Calculations with PBEsol in the unnamed code have now been completed for 11 crystals of space group I4_1/amd that contain silicon, and the table presents the resulting volume per atom and band gap. Unlike the other columns, the mean atomic mass was not calculated but derived from the formula.

```
crystal  mean atomic mass (u)  volume per atom (Å³)  band gap (eV)
Si2Sn                      58                 24.40            0.0
HfSiSe4                    87                 24.07            0.7
SrSi2                      48                 22.02            0.0
LaSi2                      65                 21.03            0.0
HfSiS4                     56                 20.45            1.6
CaSi2                      32                 19.98            0.0
TiSiS4                     34                 18.83            0.8
Si                         28                 15.01            0.0
ZrSiO4                     31                 10.90            4.7
HfSiO4                     45                 10.77            5.4
SnSiO4                     35                 10.67            2.3
```

A distinction can be drawn between the 3 crystals that contain oxygen, with a mean band gap of 4.1 eV, and the rest, with 0.4 eV. In general, the larger the band gap, the smaller the volume per atom, with some exceptions.

One departure from the trend concerns HfSiSe4 and CaSi2. With a band gap of 0.7 eV, HfSiSe4 lies above CaSi2 at 0.0 eV, but its volume per atom, 24.07 Å³, is larger than that of CaSi2, 19.98 Å³. A further exception is found for HfSiS4 and Si. The band gap of HfSiS4 is larger (1.6 eV against 0.0 eV), yet its volume per atom is larger than that of Si (20.45 Å³ against 15.01 Å³).

It is generally the case that PBEsol gives band gaps smaller than those measured.